Computed Poisson's ratio and transverse speed of sound across crystals that contain titanium

The table below lists the Poisson's ratio and transverse speed of sound of 16 crystals that contain titanium, all calculated with PET-OMat-S in UPET.

| crystal | structure | Poisson's ratio | transverse speed of sound (km/s) |
|---|---|---|---|
| TiAlCu | I4mm | 0.29 | 3.4 |
| TiCoPtMo | F-43m | 0.37 | 2.2 |
| TiWSiC | Pmm2 | 0.33 | 3.0 |
| HfTiN2 | C2/m | 0.26 | 3.8 |
| Ti2TaC2N | P-3m1 | 0.24 | 4.4 |
| Ti2CoW | P4/mmm | 0.34 | 2.5 |
| TiAl2W3C2 | P3m1 | 0.27 | 3.1 |
| TiMoGe | P-62m | 0.33 | 2.9 |
| Ti2Co3PtSi2 | Pm | 0.38 | 2.2 |
| TiCo2Si2 | I4/mmm | 0.31 | 3.6 |
| Ti7CN6 | R-3m | 0.25 | 5.5 |
| HfTiS4 | Pc | 0.31 | 2.8 |
| TiAlCoMo | Pmmm | 0.34 | 2.9 |
| Ti2SiC | Pmn2_1 | 0.26 | 4.4 |
| Hf2Ti2NbN5 | R3m | 0.28 | 3.8 |
| TiTa2CN2 | P-3m1 | 0.30 | 3.3 |

In most cases, a crystal with a higher transverse speed of sound has a lower Poisson's ratio. For TiCo2Si2 and TiAl2W3C2 the tendency does not hold. With 3.6 km/s, the transverse speed of sound of TiCo2Si2 is higher than the 3.1 km/s of TiAl2W3C2, yet its Poisson's ratio, 0.31, is higher than 0.27. Likewise, TiWSiC has a higher transverse speed of sound than HfTiS4 (3.0 km/s versus 2.8 km/s), while its Poisson's ratio is higher, with 0.33 for TiWSiC against 0.31 for HfTiS4.